Defect formation energy and maximum shift of a host atom of point defects in crystals that contain niobium

Table entries give the defect formation energy and maximum shift of a host atom for 19 point defects in crystals that contain niobium. These values come from PET-OMAD-S calculations carried out in UPET 0.3.1.

```
crystal	crystal structure	defect	defect formation energy (eV)	max. shift of a host atom (Å)
NbP	I4_1md	Nb interstitial, cell of 37 atoms	6.524	2.057
NbSiC2	P3m1	Nb vacancy (site 1 of 2), cell of 31 atoms	3.808	0.265
Nb2PdS6	–	S vacancy (site 2 of 3), sheet, cell of 26 atoms	2.058	0.259
Ta5NbN6	Cm	Ta vacancy (site 2 of 4), cell of 23 atoms	4.176	0.144
NbN	WC type	Nb vacancy, cell of 35 atoms	2.873	0.128
TaNb3VN5	P3m1	Nb vacancy (site 1 of 3), cell of 39 atoms	3.161	0.123
TaNbAsP	Imm2	As-on-Ta antisite, cell of 36 atoms	2.952	0.105
ScNbB2	Pmc2_1	Sc vacancy, cell of 31 atoms	4.392	0.097
ScNbH2	Pmmm	H interstitial, cell of 33 atoms	-0.811	0.096
TiTa2NbC4	P2/m	Ti vacancy, cell of 31 atoms	5.798	0.091
Nb2CN	Imma	C vacancy (site 2 of 2), cell of 31 atoms	0.229	0.085
TaNbP2	Cm	Nb vacancy (site 1 of 2), cell of 23 atoms	3.754	0.069
NbAlN2	P-3m1	Nb-on-Al antisite, +2.4% biaxial strain in the (0001) plane, cell of 36 atoms	0.749	0.055
Nb2N	P-31m	N vacancy (site 2 of 2), cell of 26 atoms	0.914	0.044
NbAl10W	P312	Nb-on-Al antisite (site 1 of 5), cell of 36 atoms	-0.543	0.041
Ta3Nb5N8	Pm	N vacancy (site 2 of 4), cell of 31 atoms	2.323	0.037
TaNb2CN2	P3m1	Ta-on-Nb antisite (next to 6 N), cell of 24 atoms	-0.095	0.016
TaNbC	P3m1	Ta-on-Nb antisite, cell of 27 atoms	-0.155	0.007
Ti4Nb3Al9	P4/mmm	Ti-on-Nb antisite (site 1 of 2), cell of 32 atoms	-0.177	0.004
```

The table shows a tendency for the maximum shift of a host atom to grow as the defect formation energy grows. The tendency does not hold for the Ti vacancy in TiTa2NbC4 and the S vacancy in Nb2PdS6: the Ti vacancy in TiTa2NbC4 has the higher defect formation energy, 5.798 eV against 2.058 eV, but a smaller maximum shift of a host atom, 0.091 Å against 0.259 Å. The defect formation energy ranges from -0.811 eV for the H interstitial in ScNbH2 to 6.524 eV for the Nb interstitial in NbP. Averaged over the 3 crystals that contain phosphorus, the defect formation energy is 4.410 eV. The remaining crystals average 1.794 eV.